# Results for films that contain yttrium: work function, surface energy and band gap

For 8 films that contain yttrium, I calculated the work function, surface energy and band gap with PBE in VASP 6.6.1, and the results are in the table below.

\begin{tabular}{lrrrrr}
\hline
crystal & crystal structure & film & work function (eV) & surface energy (J/m²) & band gap (eV) \\
\hline
YPb3(111) & Cu3Au type & 17.0 Å & 3.735 & 0.414 & 0.00 \\
YAl2N3(10-10) & P-3m1 & 10.8 Å & 3.676 & 2.372 & 0.00 \\
YTiSi(100) & P4/nmm & 8.1 Å & 3.498 & 1.577 & 0.00 \\
YTlGe(010) & Cmcm & 20.7 Å & 3.459 & 0.847 & 0.00 \\
Y2GaSn2As(010) & Amm2 & 4.4 Å & 3.307 & 0.645 & 0.00 \\
YAu(110) & CsCl type & 5.1 Å & 3.296 & 0.944 & 0.00 \\
YCu(110) & CsCl type & 14.7 Å & 3.243 & 1.053 & 0.00 \\
YN(110) & rock salt & 15.6 Å & 2.726 & 2.175 & 0.00 \\
\hline
\end{tabular}

No clear link shows up between the surface energy and the work function in this set. The highest surface energy belongs to YAl2N3(10-10) (2.372 J/m²), while YPb3(111) has the lowest (0.414 J/m²).